So what we're looking at is band gap and effective electron mass for 9 crystals of four elements, all calculated with r2SCAN+D3(BJ) in VASP 6.6.1.

```
crystal       structure  band gap (eV)  electron mass (mₑ)
Mo4TeSe3S4           Pm           0.66                 0.6
Ga3In3TeSe5          Cm           0.98                 0.1
H4SeCN2        P2_12_12           3.00                 1.2
K2Hg3Sn2S8           C2           1.60                 0.4
BaP2H4O4           Ccce           5.53                 0.7
Cs2AgAuO2          C2/m           1.56                 0.9
Bi6Te3Se4S2         P-1           1.17                 0.2
Bi5SbTe4S5           Cm           0.54                 0.2
Ga2In6Te3Se5         Pm           0.58                 0.1
```

The band gap spans from 0.54 eV for Bi5SbTe4S5 up to 5.53 eV for BaP2H4O4. So band gap and effective electron mass tend to rise together, and a larger band gap generally means a larger effective electron mass. Against the trend, Ga3In3TeSe5 has a larger band gap than Bi5SbTe4S5, 0.98 eV against 0.54 eV, and an effective electron mass that is smaller, 0.1 mₑ against 0.2 mₑ. Averaged over the 5 crystals that contain tellurium, the band gap is 0.79 eV, while the others come to 2.92 eV.